For 11 crystals that contain chromium, the table shows the density, volume per atom and formation energy. These were obtained from PBE calculations in VASP 6.6.1. Not every crystal here has been made. Calculations of this kind cannot tell whether it can be. Some are known only on paper.

```
crystal	structure	density (g/cm³)	volume per atom (Å³)	formation energy (eV/atom)
BaSrCrBiSe6	F-43m	5.458	29.201	-0.7625
ScCr2CuS4	P4/mmm	4.260	16.602	-0.6214
Ta5CrC6	Cmmm	12.985	10.964	-0.5120
CrW3B8	P3m1	10.711	8.914	-0.3516
Cr2MoSi	Ama2	7.470	12.672	-0.2831
MgCr4Te8	R-3m	5.875	27.242	-0.2533
CrW3N4	P3m1	11.794	11.608	-0.1910
Cr6CoRuN2	P4/mmm	7.678	10.813	-0.1444
Cr3Ge	Pm-3n	7.895	12.022	-0.1111
TaNbMnCr3	R3m	9.797	13.695	-0.0987
CrNi6Mo	P2_1/m	9.034	11.491	-0.0471
```

The volume per atom of BaSrCrBiSe6 is 29.201 Å³, the largest in the table. The volume per atom of CrW3B8 is 8.914 Å³, the smallest. The density and the volume per atom tend to move in opposite directions. Where the density is higher, the volume per atom is mostly smaller. The tendency fails for CrW3N4 and Cr6CoRuN2. Of the two, CrW3N4 has the higher density, with 11.794 g/cm³ against 7.678 g/cm³. But the volume per atom of CrW3N4 is larger: 11.608 Å³ against 10.813 Å³. Why is CrW3N4 denser than Cr6CoRuN2 when its atoms take up more room? The answer lies in mass. The mean atomic mass of CrW3N4 is 82.44 u, that of Cr6CoRuN2 only 50.00 u. Likewise, Ta5CrC6 has a higher density than CrW3B8 (12.985 g/cm³ and 10.711 g/cm³). Its volume per atom does not follow. It is larger, with 10.964 Å³ for Ta5CrC6 and 8.914 Å³ for CrW3B8. Ta5CrC6 has the larger volume per atom, yet it is the denser of the two. The reason is the mean atomic mass, 85.73 u for Ta5CrC6 and 57.50 u for CrW3B8. The heavier atoms more than make up for the extra volume.